Calculations with LDA in Quantum ESPRESSO 7.5 have given us the density, mean nearest-neighbour distance and density of states near the Fermi level of 14 crystals that contain tungsten, which are set out in the table below.

<table>
<tr><th>crystal</th><th>density (g/cm³)</th><th>mean nearest-neighbour distance (Å)</th><th>DOS within 0.2 eV of the Fermi level (states/eV per atom)</th></tr>
<tr><td>WMoC2 (P-3m1)</td><td>12.4</td><td>2.1812</td><td>0.3</td></tr>
<tr><td>HfCrW2N2 (P4mm)</td><td>15.2</td><td>2.0919</td><td>0.4</td></tr>
<tr><td>MgW2 (cubic Laves)</td><td>12.5</td><td>2.7907</td><td>1.0</td></tr>
<tr><td>Ti2WSi2 (P4/mbm)</td><td>7.9</td><td>2.4401</td><td>0.4</td></tr>
<tr><td>CoWSi (P3_112)</td><td>12.1</td><td>2.4483</td><td>0.8</td></tr>
<tr><td>NbWB2 (Amm2)</td><td>11.8</td><td>2.0939</td><td>0.4</td></tr>
<tr><td>WP (Pnma)</td><td>12.7</td><td>2.4444</td><td>0.4</td></tr>
<tr><td>W2MoN3 (P-6m2)</td><td>14.2</td><td>2.1496</td><td>0.5</td></tr>
<tr><td>NbWTe2Se2 (P-6m2)</td><td>8.6</td><td>2.6407</td><td>0.5</td></tr>
<tr><td>WSiO4 (Cmmm)</td><td>8.4</td><td>1.7906</td><td>0.2</td></tr>
<tr><td>Hf4W3 (Imm2)</td><td>16.6</td><td>2.6662</td><td>1.1</td></tr>
<tr><td>Ta2WCN2 (Amm2)</td><td>14.7</td><td>2.0431</td><td>0.1</td></tr>
<tr><td>ZrW2 (cubic Laves)</td><td>14.3</td><td>2.8114</td><td>0.5</td></tr>
<tr><td>Nb2W2Mo (I4/mmm)</td><td>13.5</td><td>2.7220</td><td>0.5</td></tr>
</table>

The mean nearest-neighbour distance ranges from 1.7906 Å for WSiO4 up to 2.8114 Å for ZrW2. As the mean nearest-neighbour distance becomes larger, the density of states near the Fermi level generally becomes higher as well, though a few crystals may depart from this pattern. The comparison between WP and W2MoN3 runs the other way. Although the mean nearest-neighbour distance of WP is larger, at 2.4444 Å against 2.1496 Å, its density of states near the Fermi level is lower, at 0.4 states/eV per atom against 0.5 states/eV per atom.

Volumes calculated with LDA tend to be a little smaller than measured ones, which makes the resulting densities slightly too high.